We ran PBEsol calculations in VASP 6.6.1 for 11 crystals that contain aluminium. The table gives the resulting maximum zone-centre phonon frequency without LO shift and minimum optical phonon frequency for each of them.

```
crystal,structure,"max. phonon at Γ, no LO shift (cm⁻¹)",min. optical phonon at Γ (cm⁻¹)
AlGa2In3As6,P-4m2,354.96,43
AlGa3Sb2As2,Cm,351.64,47
Ga3AlAs4,R3m,366.71,50
GaAl3As4,Amm2,375.98,62
Sr2TaAlO6,Fm-3m,858.64,-45
AlGa3SbP3,P3m1,433.74,43
AlGa3AsP3,P3m1,434.11,56
Al4GaAs3N2,I-4m2,512.52,65
Al2CuPt,P2/m,365.44,106
LaAlAsP,P3m1,329.60,24
AlIn3Sb3N,R3m,601.91,34
```

Sorting by minimum optical phonon frequency leaves the maximum zone-centre phonon frequency without LO shift without a clear pattern. At the top of the range, the maximum zone-centre phonon frequency without LO shift of Sr2TaAlO6 is highest, at 858.64 cm⁻¹. At the bottom sits LaAlAsP, with 329.60 cm⁻¹. Some phonon frequencies in the table are negative. These are imaginary frequencies, and they tell us the structure is unstable in the form we computed.